Calculated shear modulus, longitudinal speed of sound, Debye temperature and density of crystals that contain gallium

Listed below are 14 crystals that contain gallium with their shear modulus, longitudinal speed of sound, Debye temperature and density. All values were computed with SevenNet-l3i5 using SevenNet 0.13.0.

```
crystal               shear modulus (GPa)  longitudinal speed of sound (km/s)  elastic Debye temperature (K)  density (g/cm³)
Ga3AlN4 (Pm)                        98.80                                 7.6                            634              5.3
Y6ScGaN8 (C2/m)                     92.40                                 7.1                            555              5.7
Ga3WMo2O12 (C2/m)                   75.89                                 6.6                            512              6.4
AlGa3Cu4O8 (C2/m)                   58.38                                 6.4                            476              5.8
YSc2Ga2N5 (I-4m2)                   51.45                                 6.9                            465              4.5
Ga4CO4 (Cmc2_1)                     44.21                                 5.9                            426              4.6
Ga4InAs5 (Imm2)                     28.42                                 4.3                            268              5.1
GaInS2 (P4/mmm)                     22.37                                 4.2                            258              5.0
Ga2In2Sb3P (R3m)                    18.22                                 3.4                            199              5.2
BaSr5GaBiO2 (P4/mmm)                16.10                                 3.1                            192              5.1
Ba3Sr3GaBiO2 (P-4m2)                13.72                                 3.0                            171              5.2
GaIn3Sb4 (P-43m)                    13.32                                 3.1                            161              5.4
Sc2AlGaAs4 (Amm2)                    6.61                                 4.0                            150              3.8
Ca3Ga (Fm-3m)                        3.35                                 3.4                            123              2.6
```

In this table, shear modulus and Debye temperature rank the crystals identically. The highest Debye temperature in the table belongs to Ga3AlN4 (634 K), the lowest to Ca3Ga (123 K).